The density and lattice parameter a of crystals of space group I-42m that contain germanium

None of the values in this table are measured. The density and lattice parameter a of these 12 crystals of space group I-42m that contain germanium come from LDA calculations carried out in CP2K. One column is not a result of the calculations at all: the mean atomic mass is given by the formula.

| crystal | density (g/cm³) | a (Å) | mean atomic mass (u) |
|---|---|---|---|
| Si7Ge | 2.821 | 5.41 | 34 |
| Si5GeC2 | 3.428 | 4.79 | 30 |
| Al4GeSb2Te | 4.221 | 6.01 | 69 |
| SiGe5Sn2 | 5.417 | 5.77 | 79 |
| Ga4GeSb2Te | 5.620 | 5.98 | 90 |
| ZnCu2GeSe4 | 5.758 | 5.51 | 73 |
| Cu2HgGeS4 | 5.791 | 5.41 | 66 |
| CdCu2GeSe4 | 5.882 | 5.68 | 79 |
| ZnCu2GeTe4 | 6.126 | 5.96 | 97 |
| CdAg2GeTe4 | 6.148 | 6.28 | 114 |
| Zr3GeO8 | 6.209 | 4.96 | 40 |
| Cu2HgGeTe4 | 6.837 | 6.10 | 114 |

In most cases, going to a crystal with a larger lattice parameter a also brings a higher mean atomic mass. A counterexample is Al4GeSb2Te, which has a larger lattice parameter a than SiGe5Sn2 (6.01 Å against 5.77 Å) and still a mean atomic mass that is lower (69 u against 79 u). Of all the crystals listed, CdAg2GeTe4 has the largest lattice parameter a (6.28 Å) and Si5GeC2 the smallest (4.79 Å).